Table of effective electron mass, transverse speed of sound and band gap for crystals that contain sulfur

I used the unnamed code with rVV10 to calculate the effective electron mass, transverse speed of sound and band gap of 8 crystals that contain sulfur, and the table lists the results.

| crystal | electron mass (mₑ) | transverse speed of sound (km/s) | band gap (eV) |
|---|---|---|---|
| Hg3Sb2S2Cl8 (C2/m) | 1.631 | 1.440 | 2.62 |
| Hg3BiSbS2Cl8 (Cm) | 1.529 | 1.408 | 2.66 |
| Cu2C2SN2O (Pm) | 0.924 | 1.337 | 1.86 |
| Ag2C2SN2O (Pm) | 0.760 | 0.988 | 1.88 |
| Ge4SeS3 (R3m) | 0.340 | 2.295 | 0.52 |
| ZnPbS2 (P6_3mc) | 0.309 | 1.693 | 0.80 |
| PbAs2Te2S2 (R-3m) | 0.102 | 1.984 | 0.36 |
| As4Te4SeS (P2/m) | 0.077 | 2.001 | 0.36 |

The transverse speed of sound ranges from 0.988 km/s for Ag2C2SN2O to 2.295 km/s for Ge4SeS3. The table shows a general trend of smaller band gaps in crystals with higher transverse speeds of sound. Hg3Sb2S2Cl8 does not fit this tendency: its transverse speed of sound is higher than that of Cu2C2SN2O (1.440 km/s against 1.337 km/s), yet its band gap is larger (2.62 eV against 1.86 eV).

Calculations of this kind do not show whether all of these crystals can be made, and some of them exist only on paper.